Results for crystals that contain aluminium: volume per atom, maximum atomic spin moment and formation energy

We look at 7 crystals that contain aluminium in this table. The volume per atom, maximum atomic spin moment and formation energy were calculated with PBEsol, using VASP 6.6.1. The mean atomic mass is not a calculated result. It follows from the formula.

| crystal | structure | volume per atom (Å³) | max. spin moment of an atom (μB) | formation energy (eV/atom) | mean atomic mass (u) |
|---|---|---|---|---|---|
| YTiAl2O6 | R3 | 10.2 | 0.754 | -3.1144 | 29 |
| YTiAl2O6 | P4/mmm | 9.6 | 0.975 | -2.8462 | 29 |
| Ti2Al5Co | P4/mmm | 14.5 | 0.803 | -0.4273 | 36 |
| Al8Co3Cu3Rh2 | Pmm2 | 12.3 | 0.385 | -0.5922 | 49 |
| Gd2AlGaO6 | Cm | 13.2 | 6.778 | -3.0278 | 51 |
| Mn2AlCo4Ge | P4/nmm | 11.2 | 2.852 | -0.3271 | 56 |
| LuMn2AlAs | I4mm | 15.8 | 2.008 | -0.4319 | 77 |

Of all crystals here, LuMn2AlAs has the largest volume per atom: 15.8 Å³. YTiAl2O6 (P4/mmm) has the smallest volume per atom: 9.6 Å³. Compare the mean atomic mass with the volume per atom. On the whole, a higher mean atomic mass comes with a larger volume per atom.

The tendency does not always hold. For Mn2AlCo4Ge the mean atomic mass is 56 u, for Ti2Al5Co it is 36 u. The volume per atom of Mn2AlCo4Ge is 11.2 Å³, which is smaller than the 14.5 Å³ of Ti2Al5Co. The 3 crystals that contain oxygen have a mean volume per atom of 11.0 Å³. For the others the mean is 13.4 Å³.